## Films with (11-20) faces: density of states near the Fermi level and mean nearest-neighbour distance

Listed below are 18 films with (11-20) faces together with their density of states near the Fermi level and mean nearest-neighbour distance. These values were obtained from calculations with PBE performed in GPAW.

```
crystal          crystal structure                     film  DOS within 0.2 eV of the Fermi level (states/eV per atom)  mean nearest-neighbour distance (Å)
MnB2(11-20)                 P6/mmm                    7.5 Å                                                       0.29                                1.876
NbVC(11-20)                   P3m1                    4.5 Å                                                       0.93                                2.024
ZrMoN2(11-20)                P-6m2                    5.5 Å                                                       0.27                                2.096
W3Mo2N5(11-20)                   –   7 Å, Mo at the surface                                                       0.54                                2.137
Ta2W3N5(11-20)                   –   7 Å, Ta at the surface                                                       0.49                                2.142
Nb2BP(11-20)              P6_3/mmc                    6.7 Å                                                       0.60                                2.280
MoP(11-20)                 WC type                   14.6 Å                                                       0.72                                2.437
Ti2PBr(11-20)                P-6m2                   10.1 Å                                                       0.86                                2.494
PdPtSi4(11-20)                R-3m                    6.5 Å                                                       0.55                                2.499
AlCu(11-20)                WC type                    7.0 Å                                                       0.31                                2.508
Nb3W2Mo(11-20)                P3m1                    9.1 Å                                                       0.89                                2.709
AlCuTe2(11-20)                R-3m                    6.0 Å                                                       0.41                                2.734
Zn3InCd2(11-20)                  –   9 Å, In at the surface                                                       0.33                                2.736
Ge2SnPb(11-20)                P3m1                    6.7 Å                                                       0.50                                2.741
Al(11-20)                        –  10 Å, Al at the surface                                                       0.50                                2.776
YTe(11-20)               NiAs type                    6.4 Å                                                       0.82                                3.010
Sc2In(11-20)              P6_3/mmc                    5.1 Å                                                       1.93                                3.029
In(11-20)                     R-3m                    9.0 Å                                                       0.48                                3.172
```

Of the crystals in the table, Sc2In(11-20) had the highest density of states near the Fermi level, at 1.93 states/eV per atom, and ZrMoN2(11-20) the lowest, at 0.27 states/eV per atom. The values in the table gave no indication that the density of states near the Fermi level depended on the mean nearest-neighbour distance in a systematic way. With values of mean nearest-neighbour distance of 3.010 Å and 3.029 Å, YTe(11-20) and Sc2In(11-20) were almost alike in this respect, yet their density of states near the Fermi level was clearly different: 0.82 states/eV per atom for YTe(11-20) and 1.93 states/eV per atom for Sc2In(11-20).